The following table gives the shear modulus, effective electron mass and bulk modulus for 12 crystals that contain lithium. The values are results of PBEsol calculations run in the unnamed code.

```json
[
  {"crystal": "LiCr3O8 (Pnnm)", "shear modulus (GPa)": 43.33, "electron mass (mₑ)": 1.092, "bulk modulus (GPa)": 50.4},
  {"crystal": "K2Li3TlI3Br3 (Cm)", "shear modulus (GPa)": 7.59, "electron mass (mₑ)": 0.689, "bulk modulus (GPa)": 19.4},
  {"crystal": "Li4AgBr2Cl3 (Immm)", "shear modulus (GPa)": 16.60, "electron mass (mₑ)": 0.477, "bulk modulus (GPa)": 35.0},
  {"crystal": "Cs2LiGaH6 (P-3m1)", "shear modulus (GPa)": 14.69, "electron mass (mₑ)": 0.399, "bulk modulus (GPa)": 20.5},
  {"crystal": "LiAgCl2 (Pmmn)", "shear modulus (GPa)": 12.66, "electron mass (mₑ)": 0.383, "bulk modulus (GPa)": 43.1},
  {"crystal": "BaLi2GeSe4 (I-42m)", "shear modulus (GPa)": 18.62, "electron mass (mₑ)": 0.370, "bulk modulus (GPa)": 36.4},
  {"crystal": "Li2Al2Te3Se (C2)", "shear modulus (GPa)": 13.62, "electron mass (mₑ)": 0.359, "bulk modulus (GPa)": 31.9},
  {"crystal": "Li2Al3AgTe6 (P31m)", "shear modulus (GPa)": 14.34, "electron mass (mₑ)": 0.299, "bulk modulus (GPa)": 43.5},
  {"crystal": "Li2MgSiSe3S (Cm)", "shear modulus (GPa)": 15.51, "electron mass (mₑ)": 0.253, "bulk modulus (GPa)": 39.5},
  {"crystal": "LiCuIBr (P3m1)", "shear modulus (GPa)": 8.89, "electron mass (mₑ)": 0.215, "bulk modulus (GPa)": 28.7},
  {"crystal": "LiCuS (half-Heusler)", "shear modulus (GPa)": 45.41, "electron mass (mₑ)": 0.192, "bulk modulus (GPa)": 77.1},
  {"crystal": "LiCuS (P-42m)", "shear modulus (GPa)": 37.59, "electron mass (mₑ)": 0.149, "bulk modulus (GPa)": 75.0}
]
```

The crystals LiCuS (half-Heusler) and K2Li3TlI3Br3 mark the two ends of the range in bulk modulus, with 77.1 GPa and 19.4 GPa, respectively. The shear modulus and the bulk modulus show a broad tendency to go together. Crystals with a higher shear modulus mostly also have a higher bulk modulus.

The trend does not hold for all pairs. The shear modulus of Li4AgBr2Cl3 is higher than that of LiAgCl2 (16.60 GPa against 12.66 GPa), but its bulk modulus is lower (35.0 GPa against 43.1 GPa). The comparison between BaLi2GeSe4 and Li2Al3AgTe6 yields an additional exception, since BaLi2GeSe4 combines the higher shear modulus (18.62 GPa versus 14.34 GPa) with a bulk modulus that is lower than that of Li2Al3AgTe6 (36.4 GPa versus 43.5 GPa).